Minimum direct gap and formation energy of crystals that contain niobium

This section reports the minimum direct gap and formation energy of 12 crystals that contain niobium. The values were computed at the r2SCAN+rVV10 level using VASP 6.6.1. Not all of these crystals are necessarily possible to make. Calculations of this kind cannot show this, and some crystals exist only on paper.

```
crystal        structure  minimum direct gap (eV)  formation energy (eV/atom)
NbFeBi      half-Heusler                      1.5                      0.1399
NbFeSb      half-Heusler                      1.4                     -0.2740
NbTl3P2Cl2          Fmm2                      1.3                     -0.5152
NbCoSi      half-Heusler                      1.5                     -0.6409
NbFeP       half-Heusler                      1.5                     -0.6449
Na2NbSbO6            R-3                      3.4                     -2.2931
Li2NbSbO6            R-3                      3.7                     -2.3431
LaNbPb2O6           Pmm2                      2.3                     -2.4647
ScNbPb2O6           Pmm2                      2.7                     -2.6028
K2TaNbO6              C2                      4.3                     -2.8067
Na2TaNbO6             C2                      4.4                     -2.8267
Li2TaNbO6             C2                      4.1                     -2.8799
```

- Crystals with a larger minimum direct gap tend to have a lower formation energy.
- The tendency does not hold for NbFeBi and NbTl3P2Cl2. Of the two, NbFeBi has the larger minimum direct gap, at 1.5 eV compared with 1.3 eV. Its formation energy, however, is higher: 0.1399 eV/atom compared with -0.5152 eV/atom.
- The tendency is broken once more by Na2NbSbO6 in comparison with LaNbPb2O6. Of the two, Na2NbSbO6 shows the larger minimum direct gap, 3.4 eV as opposed to 2.3 eV. Its formation energy of -2.2931 eV/atom is higher than that of LaNbPb2O6, which is -2.4647 eV/atom.
- The formation energy increases at every step of the series Li2TaNbO6 -2.8799 eV/atom, Na2TaNbO6 -2.8267 eV/atom, K2TaNbO6 -2.8067 eV/atom.
- The formation energy ranges from -2.8799 eV/atom for Li2TaNbO6 to 0.1399 eV/atom for NbFeBi.
- The mean formation energy is -2.6024 eV/atom for the 7 crystals that contain oxygen. It is -0.3870 eV/atom for all other crystals in the table.